### Computed formation energy and volume per atom of selected crystals that contain gold

Calculations with PET-OMAD-S in UPET provided the formation energy and volume per atom of the 18 crystals that contain gold in the table.

```
crystal                formation energy (eV/atom)  volume per atom (Å³)
AuBiS2 (P-6m2)                             -0.135                 27.13
AuSn8Sb (C222)                             -0.009                 26.59
AgAuSn8 (C222)                             -0.058                 24.81
Al2CuAuSe4 (I-4)                           -0.508                 22.53
Cd2AuSn (F-43m)                             0.010                 21.12
ZrAlAu (half-Heusler)                      -0.589                 20.39
YAuGe (P6_3mc)                             -0.909                 20.25
Ag2AuCl3 (P-3m1)                           -0.189                 20.20
Cu3AuSn4 (P-6m2)                           -0.106                 19.26
AuPdSiSb (P3m1)                            -0.170                 19.05
Ag3Au3Sn2 (P-6m2)                          -0.066                 18.30
AlGaAu (half-Heusler)                      -0.340                 18.25
InAg2Au (P3m1)                              0.011                 18.15
CuAu2Sn (P4mm)                             -0.032                 17.21
Al2CuAu (P-3m1)                            -0.212                 16.51
Ag3AuPd3Sb (Pmmm)                          -0.187                 16.29
AuPd (P4/nmm)                              -0.051                 15.71
AuPd3 (R-3m)                               -0.019                 15.14
```

Within this table, the formation energy cannot be inferred from the volume per atom. The two show no clear trend. A mean formation energy of -0.412 eV/atom is found for the 4 crystals that contain aluminium, and one of -0.136 eV/atom for the rest.

The volume per atom is almost equal for ZrAlAu and Ag2AuCl3, at 20.39 Å³ and 20.20 Å³. The formation energy, in contrast, is -0.589 eV/atom for ZrAlAu and -0.189 eV/atom for Ag2AuCl3. InAg2Au has the highest formation energy of all entries, 0.011 eV/atom, while YAuGe has the lowest formation energy, -0.909 eV/atom.